Computed maximum shift of a host atom, defect formation energy, density of states near the Fermi level and outward shift of the neighbours for point defects in crystals that contain hafnium

Below are 8 point defects in crystals that contain hafnium. For each one the table gives the maximum shift of a host atom, defect formation energy, density of states near the Fermi level and outward shift of the neighbours, as calculated with PBE+D3(BJ) in VASP.

```
crystal	crystal structure	defect	max. shift of a host atom (Å)	defect formation energy (eV)	DOS within 0.4 eV of the Fermi level (states/eV per atom)	mean outward shift of neighbours (Å)
Hf2TeSe3	P3m1	Se-on-Te antisite, cell of 24 atoms	0.04	-0.79	0.2	-0.04
Hf2TaSeS5	P3m1	S vacancy (site 5 of 5), cell of 35 atoms	0.41	3.36	0.2	0.38
Hf4Te5Se3	P3m1	Te-on-Se antisite (site 3 of 3), cell of 36 atoms	0.09	0.81	0.3	0.08
HfTiSe4	P-3m1	Ti-on-Hf antisite, cell of 24 atoms	0.07	0.65	0.3	-0.07
Hf3Ti2Te4Se6	P3m1	Hf vacancy (site 3 of 3), cell of 44 atoms	0.74	4.37	0.3	0.26
Hf2TiTa2Se10	P3m1	Se vacancy (site 4 of 10), cell of 44 atoms	0.18	3.44	0.4	0.17
ZrHfTa2S8	P2/m	S vacancy (next to 2 Hf and 1 Ta), cell of 23 atoms	0.04	4.00	0.5	0.00
HfTeS	P-6m2	Te-on-S antisite, cell of 24 atoms	0.16	1.20	0.6	0.13
```

Crystals with a larger outward shift of the neighbours tend to have a larger maximum shift of a host atom as well, though there are exceptions. Counterexample: the S vacancy in ZrHfTa2S8, outward shift of the neighbours 0.00 Å, maximum shift of a host atom 0.04 Å, against the Ti-on-Hf antisite in HfTiSe4, outward shift of the neighbours −0.07 Å, maximum shift of a host atom 0.07 Å. The outward shift of the neighbours is larger for the S vacancy in ZrHfTa2S8, the maximum shift of a host atom smaller. For outward shift of the neighbours, the extremes are the S vacancy in Hf2TaSeS5 (0.38 Å), with the largest value, and the Ti-on-Hf antisite in HfTiSe4 (−0.07 Å), with the smallest value.